Using VASP, I obtained the band gap and surface energy of 6 films with (110) faces at the PBE+D3(BJ) level. These calculated values are listed in the table.

| crystal | crystal structure | film | band gap (eV) | surface energy (J/m²) |
|---|---|---|---|---|
| ZnTe(110) | zinc blende | 10.9 Å | 1.713 | 0.47 |
| LiCl(110) | rock salt | 10.7 Å | 5.149 | 0.53 |
| ZnS(110) | zinc blende | 7.6 Å | 2.482 | 0.67 |
| GaAs(110) | zinc blende | 4.0 Å | 1.470 | 0.67 |
| AlSb(110) | zinc blende | 19.5 Å | 0.607 | 0.76 |
| AlN(110) | rock salt | 8.6 Å | 1.010 | 3.81 |

On the whole, the band gap falls as the surface energy rises: where the surface energy is higher, the band gap is mostly smaller. I find a departure from this tendency in LiCl(110) and ZnTe(110). The surface energy is 0.53 J/m² for LiCl(110) and 0.47 J/m² for ZnTe(110), so it is higher for LiCl(110), yet the band gap of LiCl(110), 5.149 eV, is larger than the 1.713 eV of ZnTe(110). The band gap ranges from 0.607 eV for AlSb(110) to 5.149 eV for LiCl(110).